### Calculated Young's modulus and formation energy for crystals that contain zinc

For 6 crystals that contain zinc, the table gives the Young's modulus and formation energy as calculated with vdW-DF in SIESTA 5.4.2. Unlike the other columns, the mean atomic mass is not calculated but taken from the formula.

| crystal | structure | Young's modulus (GPa) | formation energy (eV/atom) | mean atomic mass (u) |
|---|---|---|---|---|
| ZnO | zinc blende | 131.8 | −1.687 | 40.7 |
| ZnSiN2 | R3m | 216.5 | −0.630 | 30.4 |
| ZnO | P4_2/mnm | 108.5 | −1.671 | 40.7 |
| LaZnAg | P-6m2 | 54.3 | −0.364 | 104.1 |
| TaZnO3 | cubic perovskite | 171.0 | −2.264 | 58.9 |
| ZnO | rock salt | 203.0 | −1.583 | 40.7 |

In most cases, a crystal with a higher mean atomic mass has a lower Young's modulus. Against this tendency, TaZnO3 has a higher mean atomic mass than ZnO (P4_2/mnm) (58.9 u against 40.7 u) and still a higher Young's modulus (171.0 GPa against 108.5 GPa). For the Young's modulus, the extremes are ZnSiN2 at 216.5 GPa and LaZnAg at 54.3 GPa.